### Table of band gaps for crystals that contain aluminium

The band gaps were calculated for 7 crystals that contain aluminium. The method is G0W0@PBE. The program is VASP. All structures had been relaxed with PBEsol first. That is a different method from the one used here. The calculations do not give the mean atomic mass. The formula does.

```
crystal	band gap (eV)	mean atomic mass (u)
Li4Al3GaC4 (P-43m)	1.598	19
Al2CO (P-6m2)	3.271	20
MgZrAl2O6 (P4/mmm)	3.338	27
GaAlN2 (R-3m)	3.668	31
Y2AlGaO6 (R-3)	6.884	37
Y2AlInN4 (P3m1)	1.837	47
ScAlAs2 (P3m1)	2.322	55
```

There is no clear link between the band gap and the mean atomic mass here. The band gap ranges from 1.598 eV for Li4Al3GaC4 to 6.884 eV for Y2AlGaO6.

The results say nothing about whether each crystal can be made. Some of them exist only on paper.